Summary of surface energy and net spin moment per atom for films that contain copper

Calculated values of surface energy and net spin moment per atom are given below for 10 films that contain copper. All were obtained with PBE in VASP 6.6.1.

```
crystal         crystal structure    film  surface energy (J/m²)  net moment per atom (μB)
Co2Cu(001)                   C2/m  11.3 Å                    1.8                     1.127
FeCuSeO(11-20)               P3m1   5.2 Å                    0.1                     0.911
CoCu(11-20)               WC type   5.0 Å                    1.9                     0.877
CoCuAg(010)                P2_1/m   4.0 Å                    1.3                     0.614
FeCuSe2(11-20)               P3m1   5.9 Å                    0.1                     0.589
FeCu4(10-11)                 R-3m   6.6 Å                    1.6                     0.550
Co2Cu4Ag(100)                C2/m  10.5 Å                    1.7                     0.495
CoNi2Cu3(110)                Pmmm   8.2 Å                    1.6                     0.468
Cu2P2O7(110)                 C2/m   5.2 Å                    0.3                     0.182
CeCu2SiGe(100)               I4mm   4.1 Å                    1.4                     0.181
```

If the table is divided, the 5 crystals that contain cobalt give a mean surface energy of 1.7 J/m², and the others give 0.7 J/m². Within this set, the net spin moment per atom cannot be inferred from the surface energy, as no clear relation between them is seen.